## Computed maximum gap near the Fermi level, defect formation energy and outward shift of the neighbours for a set of point defects in crystals that contain zinc

We begin with a table of 12 point defects in crystals that contain zinc and their maximum gap near the Fermi level, defect formation energy and outward shift of the neighbours. The values come from calculations with LDA, carried out in VASP 6.6.1.

\begin{tabular}{lrrrrr}
\hline
crystal & crystal structure & defect & max. gap near the Fermi level (eV) & defect formation energy (eV) & mean outward shift of neighbours (Å) \\
\hline
ZnIn2S4 & – & In-on-Zn antisite, sheet, cell of 28 atoms & 0.493 & -0.37 & 0.2 \\
Mg3ZnO4 & R-3m & Zn vacancy, cell of 31 atoms & 3.924 & 5.68 & 0.1 \\
MgZnCdHgTe4 & I-4 & Cd-on-Mg antisite, cell of 32 atoms & 0.637 & 0.94 & 0.0 \\
MgZnSn2O6 & R3 & Zn-on-Sn antisite (site 2 of 2), cell of 40 atoms & 1.976 & 4.51 & 0.0 \\
Mg3Zn2O5 & C2/m & O vacancy (next to 3 Mg and 3 Zn), cell of 29 atoms & 2.613 & 5.69 & -0.1 \\
InGaZnO4 & R3m & Ga-on-Zn antisite, cell of 28 atoms & 1.401 & -0.23 & -0.1 \\
ScZnInO4 & R3m & O vacancy (next to 3 In and 1 Zn), cell of 27 atoms & 1.245 & 4.73 & -0.1 \\
MgZn2CdO4 & P3m1 & Zn-on-Cd antisite, cell of 32 atoms & 0.709 & -1.21 & -0.2 \\
Zn3CdO4 & P3m1 & Zn-on-Cd antisite, cell of 32 atoms & 0.282 & -1.23 & -0.2 \\
Mg2Zn3CdS6 & P3m1 & S vacancy (site 2 of 6), cell of 35 atoms & 1.636 & 4.18 & -0.2 \\
Zn2Cd2SeS3 & Pmm2 & S vacancy (next to 2 Cd and 2 Zn), cell of 31 atoms & 1.605 & 3.19 & -0.2 \\
MgZnCd4Se6 & Pm & Se vacancy (site 2 of 6), cell of 23 atoms & 1.306 & 2.70 & -0.3 \\
\hline
\end{tabular}

Of all the crystals listed, the O vacancy in Mg3Zn2O5 has the highest defect formation energy, at 5.69 eV. The lowest defect formation energy belongs to the Zn-on-Cd antisite in Zn3CdO4, at −1.23 eV. If we compare the defect formation energy with the maximum gap near the Fermi level, we see a general tendency for a higher defect formation energy to come with a larger maximum gap near the Fermi level. We should not read too much into this tendency. For the O vacancy in ScZnInO4 the defect formation energy is 4.73 eV and for the S vacancy in Zn2Cd2SeS3 it is 3.19 eV, so the O vacancy in ScZnInO4 has the higher defect formation energy. Its maximum gap near the Fermi level, however, is smaller, at 1.245 eV against 1.605 eV.